Here we compare 13 crystals that contain gallium in terms of their mean nearest-neighbour distance and Young's modulus. The values were computed with SevenNet-0, using SevenNet 0.13.0.

```
crystal           structure  mean nearest-neighbour distance (Å)  Young's modulus (GPa)
BaGa3Sn2              P-3m1                                 3.02                   12.1
AlGaAu         half-Heusler                                 2.65                   28.8
GaIn2Cu3Se6           P-4m2                                 2.48                   44.0
Mg2GaAgS4             I-42m                                 2.39                   49.3
GaCu6Sn               P-6m2                                 2.61                   62.6
AlGaIn3P5            C222_1                                 2.48                   74.9
Al2Ga3InAs2N4            Cm                                 2.05                   77.2
HfZn3Ga3               R-3m                                 2.80                   77.4
GaAl3As4               Pmm2                                 2.48                   83.3
ScGaCu2O4             P-3m1                                 1.91                  103.3
Mn4AlGaC2             P-6m2                                 2.13                  126.1
AlGaIn6N8                Cm                                 2.05                  149.3
GaN               rock salt                                 2.14                  260.1
```

There is a general tendency for the Young's modulus to be lower where the mean nearest-neighbour distance is larger. A counterexample is provided by HfZn3Ga3 and GaIn2Cu3Se6. With a mean nearest-neighbour distance of 2.80 Å, HfZn3Ga3 lies above GaIn2Cu3Se6 at 2.48 Å, but its Young's modulus, at 77.4 GPa, is higher than the 44.0 GPa found for GaIn2Cu3Se6.

The pair of GaN and ScGaCu2O4 also runs against the trend. The mean nearest-neighbour distance of GaN is larger, at 2.14 Å compared with 1.91 Å for ScGaCu2O4, but its Young's modulus of 260.1 GPa is higher than the 103.3 GPa found for ScGaCu2O4. With a mean nearest-neighbour distance of 2.13 Å for Mn4AlGaC2 and 2.14 Å for GaN, the two crystals are close in this respect, but their Young's modulus values of 126.1 GPa and 260.1 GPa are clearly apart.